Listed here are 10 crystals with the cubic perovskite structure together with their Young's modulus, lattice parameter a and Debye temperature, each obtained from an LDA calculation in SIESTA 5.4.2.

| crystal | Young's modulus (GPa) | a (Å) | elastic Debye temperature (K) |
|---|---|---|---|
| ZnTlF3 | 100 | 4.046 | 302 |
| RbMgF3 | 137 | 3.981 | 504 |
| CaNbO3 | 189 | 3.956 | 550 |
| SrZrO3 | 257 | 4.099 | 596 |
| BaSnO3 | 266 | 4.112 | 530 |
| SrHfO3 | 287 | 4.062 | 535 |
| BaWO3 | 291 | 3.999 | 487 |
| LiTaO3 | 294 | 3.897 | 606 |
| NaTaO3 | 313 | 3.913 | 609 |
| KTaO3 | 346 | 3.948 | 628 |

The Debye temperature ranges from 302 K for ZnTlF3 to 628 K for KTaO3. The Debye temperature and the Young's modulus tend to rise together: a higher Debye temperature usually comes with a higher Young's modulus. Not every pair follows the pattern. For CaNbO3 and BaWO3, the Debye temperatures are 550 K and 487 K, so CaNbO3 has the higher Debye temperature, yet the Young's moduli are 189 GPa and 291 GPa, and the Young's modulus of CaNbO3 is the lower one. The tendency is broken again by SrZrO3 and SrHfO3. With 596 K, the Debye temperature of SrZrO3 is higher than the 535 K of SrHfO3, whereas its Young's modulus is lower, at 257 GPa compared with 287 GPa. For LiTaO3 606 K, NaTaO3 609 K, KTaO3 628 K, where a single element moves down its group, the Debye temperature rises from each crystal to the next. Among the 3 crystals that contain tantalum, the Debye temperature averages 614 K, while the others average 501 K.